We calculated effective electron mass and formation energy for 17 crystals that contain scandium. The runs used PBE in GPAW. Results are in the table. The calculations do not give the mean atomic mass. The formula fixes it.

| crystal | electron mass (mₑ) | formation energy (eV/atom) | mean atomic mass (u) |
|---|---|---|---|
| ScAl2InO6 (R3) | 0.41 | -2.66 | 31 |
| KScCd2F8 (Cm) | 0.70 | -2.76 | 38 |
| Sc5InN6 (P2/m) | 0.29 | -1.52 | 35 |
| KScHg2F8 (Cm) | 0.84 | -2.45 | 53 |
| ScInN2 (Cm) | 0.49 | -0.76 | 47 |
| KScZn2F8 (Cm) | 0.64 | -2.84 | 31 |
| YScInN3 (Cmcm) | 0.41 | -1.05 | 48 |
| YScInN3 (Cmmm) | 0.10 | -1.04 | 48 |
| Sc2GaInCd2C4 (I-42m) | 0.20 | 0.65 | 55 |
| ScAlIn2O6 (Cm) | 0.31 | -2.29 | 40 |
| LuMgScO4 (I4mm) | 0.81 | -2.88 | 44 |
| ScIn2N3 (Cc) | 0.27 | -0.47 | 53 |
| Sc2AlIn2N5 (Imm2) | 0.18 | -0.75 | 42 |
| LaY2ScO6 (R3) | 0.92 | -3.48 | 46 |
| Mg2Sc2GaInC4 (I-42m) | 0.22 | 0.46 | 37 |
| YSc2InN4 (Cmmm) | 0.31 | -1.24 | 44 |
| KScZr2O6 (Amm2) | 1.71 | -3.05 | 36 |

Crystals with a higher formation energy mostly have a smaller effective electron mass. ScInN2 and Sc5InN6 go against this. ScInN2 has the higher formation energy (-0.76 eV/atom against -1.52 eV/atom), yet its effective electron mass is larger: 0.49 mₑ against 0.29 mₑ. The effective electron mass increases step by step down the group: KScZn2F8 0.64 mₑ, KScCd2F8 0.70 mₑ, KScHg2F8 0.84 mₑ.